This page collects calculated change in volume per atom and distance to the site's neighbours for 10 point defects in crystals that contain tellurium. The calculations used PBE+D3(BJ) in Quantum ESPRESSO.

| crystal | crystal structure | defect | change in volume (%) | mean distance to neighbours (Å) |
|---|---|---|---|---|
| Bi4Te3 | R-3m | 16.7% P | −5.15 | 2.940 |
| BiSbTe3 | Cm | 16.7% As | −4.46 | 2.795 |
| Ga4TeSe2S | P3m1 | 12.5% P | −1.81 | 2.336 |
| BiSbTe2Se | R3m | Zn-doped, cell of 35 atoms | −1.75 | 2.837 |
| Bi2Te3 | R-3m | 25% Pb | −1.01 | 3.186 |
| BiSb5Te6 | P3m1 | 6.67% Ge | −0.94 | 2.777 |
| Bi3Te2Se | P3m1 | 25% S | −0.63 | 2.822 |
| Al4TeSeS2 | P3m1 | Ge-doped, cell of 32 atoms | −0.20 | 2.519 |
| Bi2TeI | R-3m | 12.5% Br | 0.33 | 3.029 |
| GaTlTeSe | P-6m2 | Sn-doped, cell of 32 atoms | 1.23 | 2.810 |

The distance to the site's neighbours does not follow the change in volume per atom in any obvious way. Among the entries, 7 contain bismuth. Their distance to the site's neighbours averages 2.912 Å, while the other crystals average 2.555 Å. The distance to the site's neighbours ranges from 2.336 Å for Ga4TeSe2S with 12.5% P to 3.186 Å for Bi2Te3 with 25% Pb.